### Transverse speed of sound, shear modulus and formation energy of crystals that contain nickel

We report transverse speed of sound, shear modulus and formation energy of 15 crystals that contain nickel, all computed with SevenNet-l3i5 using SevenNet.

```json
[
  {"crystal": "MnIn4Ni8Re3", "structure": "Pm-3m", "transverse speed of sound (km/s)": 1.7, "shear modulus (GPa)": 32.4, "formation energy (eV/atom)": 0.18},
  {"crystal": "Co2NiSn2S2", "structure": "C2/m", "transverse speed of sound (km/s)": 2.0, "shear modulus (GPa)": 29.2, "formation energy (eV/atom)": -0.38},
  {"crystal": "LaNi2Pt3", "structure": "Cmmm", "transverse speed of sound (km/s)": 2.1, "shear modulus (GPa)": 56.7, "formation energy (eV/atom)": -0.63},
  {"crystal": "Ni3PtAs8", "structure": "R-3", "transverse speed of sound (km/s)": 2.3, "shear modulus (GPa)": 40.7, "formation energy (eV/atom)": -0.33},
  {"crystal": "MnFe2Ni2Pd", "structure": "Cm", "transverse speed of sound (km/s)": 2.3, "shear modulus (GPa)": 44.0, "formation energy (eV/atom)": -0.04},
  {"crystal": "VNi2Pd3Si3", "structure": "Amm2", "transverse speed of sound (km/s)": 2.3, "shear modulus (GPa)": 41.2, "formation energy (eV/atom)": -0.54},
  {"crystal": "VNi3N", "structure": "Pm-3m", "transverse speed of sound (km/s)": 2.4, "shear modulus (GPa)": 42.8, "formation energy (eV/atom)": 0.03},
  {"crystal": "V2CoNiSiGe", "structure": "I2_12_12_1", "transverse speed of sound (km/s)": 2.5, "shear modulus (GPa)": 39.1, "formation energy (eV/atom)": -0.35},
  {"crystal": "NiCuIrRu", "structure": "P4mm", "transverse speed of sound (km/s)": 2.5, "shear modulus (GPa)": 81.7, "formation energy (eV/atom)": 0.09},
  {"crystal": "CoNiSiGe", "structure": "P2_1", "transverse speed of sound (km/s)": 2.5, "shear modulus (GPa)": 47.8, "formation energy (eV/atom)": -0.38},
  {"crystal": "Ni4Pd", "structure": "C2/m", "transverse speed of sound (km/s)": 2.5, "shear modulus (GPa)": 59.8, "formation energy (eV/atom)": 0.03},
  {"crystal": "CoNiCu2", "structure": "P4mm", "transverse speed of sound (km/s)": 2.8, "shear modulus (GPa)": 71.1, "formation energy (eV/atom)": 0.02},
  {"crystal": "Fe3Co4Ni", "structure": "P-6m2", "transverse speed of sound (km/s)": 2.8, "shear modulus (GPa)": 67.9, "formation energy (eV/atom)": -0.07},
  {"crystal": "CoNiRu", "structure": "I4mm", "transverse speed of sound (km/s)": 3.0, "shear modulus (GPa)": 91.5, "formation energy (eV/atom)": 0.11},
  {"crystal": "MnFeCo3Ni3", "structure": "P-4m2", "transverse speed of sound (km/s)": 3.2, "shear modulus (GPa)": 87.0, "formation energy (eV/atom)": -0.04}
]
```

Among these crystals, MnFeCo3Ni3 shows the highest transverse speed of sound and MnIn4Ni8Re3 the lowest, with 3.2 km/s and 1.7 km/s. Crystals with a higher shear modulus mostly have a higher transverse speed of sound as well.

One departure: LaNi2Pt3 exceeds V2CoNiSiGe in shear modulus (56.7 GPa against 39.1 GPa), while its transverse speed of sound of 2.1 km/s is lower than the 2.5 km/s of V2CoNiSiGe. The mean transverse speed of sound is 2.7 km/s for the 7 crystals that contain cobalt and 2.3 km/s for all others.